For 11 crystals of four elements, shear modulus and longitudinal speed of sound were calculated with PET-OMat-S, using UPET. The results are tabulated below.

```
crystal             shear modulus (GPa)  longitudinal speed of sound (km/s)
AlGa2As2P (Imm2)                  41.25                               5.366
Zr3HfC3N (R3m)                   162.12                               7.332
WMoSi2Ge2 (Cmm2)                 138.33                               6.318
TaWMo2Si8 (Cmm2)                 152.40                               7.186
Zr2Hf3CN4 (R3m)                  144.41                               6.329
Hf3Ti2WN6 (Pm)                   133.03                               6.199
TiV3Co4Si4 (Pm)                  102.01                               7.324
Mg3ZnCd2Te6 (P31m)                13.63                               3.426
TaVCN (Pmm2)                     186.54                               7.269
ZrHf2C2N (P2/m)                  170.54                               6.543
NbAlPb2O6 (P4/mmm)                94.87                               5.973
```

As a rule, the shear modulus is higher in crystals whose longitudinal speed of sound is higher. TiV3Co4Si4 and Zr2Hf3CN4 break the pattern. Longitudinal speed of sound: 7.324 km/s for TiV3Co4Si4, 6.329 km/s for Zr2Hf3CN4. Shear modulus: 102.01 GPa for TiV3Co4Si4, 144.41 GPa for Zr2Hf3CN4, so the shear modulus of TiV3Co4Si4 is lower.